### Exercise: comparing formation energy and mean nearest-neighbour distance across crystals that contain indium

We start from a table of 11 crystals that contain indium. The columns give the formation energy and mean nearest-neighbour distance, which were obtained from PET-MAD-S 1.6 calculations run in UPET 0.3.1.

| crystal | formation energy (eV/atom) | mean nearest-neighbour distance (Å) |
|---|---|---|
| AgInTe2 (P4/mmm) | −0.23 | 3.00 |
| Ga3In3Sb5P (Pm) | −0.24 | 2.63 |
| GaInSbP (I2_12_12_1) | −0.28 | 2.51 |
| BaNaGaIn2P4 (P-42m) | −0.34 | 2.61 |
| Al2In4PN5 (P3m1) | −0.38 | 2.08 |
| AlIn4P5 (Cm) | −0.44 | 2.48 |
| NaInCuS3 (Imm2) | −0.55 | 2.39 |
| In4Se3S (Pm-3m) | −0.55 | 2.91 |
| LaInRh (P-62m) | −0.82 | 2.92 |
| Cs2InCuCl6 (Fm-3m) | −1.64 | 2.76 |
| Rb2ScInF6 (Fm-3m) | −3.29 | 2.32 |

There is no obvious tendency linking formation energy and mean nearest-neighbour distance among these crystals.